## Band gap, electron affinity and ionisation energy of films with (100) faces

This table gives band gap, electron affinity and ionisation energy for 8 films with (100) faces. They were computed in CP2K at the LDA level. Before these calculations, all structures had been relaxed with PBE.

```
crystal          crystal structure              film  band gap (eV)  electron affinity (eV)  ionisation energy (eV)
ScInO3(100)                   C2/m            11.5 Å          2.241                     4.8                   7.050
Ga2SeS2(100)                  Imm2             7.5 Å          2.023                     4.1                   6.101
ZnHg4Te5(100)                I-4m2             4.6 Å          1.499                     3.8                   5.301
ZrSO(100)                   P4/nmm            19.9 Å          1.059                     5.2                   6.225
Si4Ge(100)                    C2/m  16.9 Å, H-capped          0.890                     3.8                   4.667
Sc2GeTe3Se(100)               Imm2            11.6 Å          0.618                     4.5                   5.134
SiGe6(100)                    C2/m  16.3 Å, H-capped          0.545                     3.7                   4.231
Ga5AsP4(100)                  Imm2             5.9 Å          0.389                     5.1                   5.462
```

- At 7.050 eV, the ionisation energy of ScInO3(100) is the highest in the table. The lowest is that of SiGe6(100), at 4.231 eV.
- The electron affinity and the ionisation energy tend to rise together: a larger electron affinity usually goes with a higher ionisation energy.
- ZrSO(100) and ScInO3(100) go against this tendency. The electron affinity of ZrSO(100) is larger (5.2 eV against 4.8 eV), yet its ionisation energy is lower: 6.225 eV against 7.050 eV.
- Averaged over the 3 crystals that contain germanium, the ionisation energy is 4.677 eV. For the rest it is 6.028 eV.